# Calculated work function and maximum atomic spin moment of films that contain oxygen

The work function and maximum atomic spin moment in this table rest on calculations with r2SCAN in VASP 6.6.1 and cover 11 films that contain oxygen.

| crystal | crystal structure | film | work function (eV) | max. spin moment of an atom (μB) |
|---|---|---|---|---|
| CrAg2O2(10-10) | P-3m1 | 7.6 Å | 4.662 | 2.85 |
| TiNbO4(100) | I-4m2 | 5.9 Å | 3.436 | 0.45 |
| VO2(101) | rutile | 9.5 Å | 5.150 | 1.54 |
| Sr2VO4(001) | I4/mmm | 6.3 Å | 1.926 | 0.96 |
| InMoO4(010) | Cmmm | 10.2 Å | 4.801 | 0.95 |
| Sr2CrO4(001) | I4/mmm | 18.8 Å | 3.085 | 1.99 |
| TiRuO4(010) | Cmmm | 6.6 Å | 5.735 | 1.38 |
| CoPtO2(11-20) | R-3m | 4.2 Å | 4.797 | 2.18 |
| MgCuO3(0001) | R-3 | 18.2 Å | 7.750 | 0.77 |
| LiFeO2(001) | I4_1/amd | 8.1 Å | 4.504 | 4.13 |
| HfVO4(010) | Cmmm | 9.9 Å | 5.130 | 1.28 |

The maximum atomic spin moment ranges from 0.45 μB for TiNbO4(100) to 4.13 μB for LiFeO2(001). The work function and the maximum atomic spin moment show no clear relation in this table.